### Calculated band gap and surface energy for a set of films that contain zirconium

This screening covered 7 films that contain zirconium. Their band gap and surface energy were computed with r2SCAN in VASP and are collected in the table.

| crystal | crystal structure | film | band gap (eV) | surface energy (J/m²) |
|---|---|---|---|---|
| ZrHf3N4(010) | C2/m | 4.8 Å | 0.0 | 3.02 |
| ZrAlNi(10-10) | P-62m | 11.8 Å | 0.0 | 2.28 |
| ZrPtSn(110) | half-Heusler | 6.8 Å | 0.0 | 1.91 |
| ZrSO(100) | P4/nmm | 7.2 Å | 2.2 | 1.01 |
| ZrBN2Cl(100) | I-4m2 | 3.9 Å | 3.1 | 0.41 |
| BaZrO3(100) | I4/mcm | 6.0 Å | 4.1 | 1.12 |
| Li2MgZrO4(100) | I-4m2 | 8.4 Å | 4.3 | 1.01 |

On the whole, the higher the surface energy, the smaller the band gap. BaZrO3(100) goes against the trend when set beside ZrSO(100). Its surface energy is higher, 1.12 J/m² against 1.01 J/m², while its band gap is larger, 4.1 eV against 2.2 eV. If we split the table into crystals that contain oxygen and those that do not, the 3 in the first group have a mean band gap of 3.5 eV and the rest a mean of 0.8 eV.